Point defects in crystals that contain nitrogen: maximum atomic spin moment and gap between filled and empty levels

For 9 point defects in crystals that contain nitrogen, the maximum atomic spin moment and gap between filled and empty levels were calculated with mBEEF, using VASP, and the results are collected in the following table. The geometries entering these calculations come from an earlier relaxation with HSE06.

```
crystal	crystal structure	defect	max. spin moment of an atom (μB)	gap between filled and empty levels (eV)
HC2N3	Cmc2_1	H vacancy, cell of 47 atoms	0.6	1.29
Si2N2O	Cmc2_1	Mn-doped, cell of 40 atoms	2.7	1.20
GaN	zinc blende	Se-doped, cell of 32 atoms	0.4	0.91
ZnCN2	I-42d	Ga-doped, cell of 32 atoms	0.6	0.86
CuPN2	I-42d	Pd-doped, cell of 64 atoms	0.6	0.81
ZnGeN2	Pna2_1	Si-doped, cell of 32 atoms	0.2	0.73
Mg2AsN3	Cmc2_1	Se-doped, cell of 48 atoms	0.3	0.65
Si3Sn3N8	C2	N vacancy (site 3 of 4), cell of 27 atoms	0.2	0.48
AgCSN	Pnnm	Sb-doped, cell of 64 atoms	0.2	0.29
```

The gap between filled and empty levels is largest for the H vacancy in HC2N3, at 1.29 eV, and smallest for Sb-doped AgCSN, at 0.29 eV. In general, a larger maximum atomic spin moment goes together with a larger gap between filled and empty levels. An exception is Pd-doped CuPN2. Its maximum atomic spin moment of 0.6 μB exceeds the 0.4 μB of Se-doped GaN, but its gap between filled and empty levels, 0.81 eV, is smaller than that of Se-doped GaN, 0.91 eV.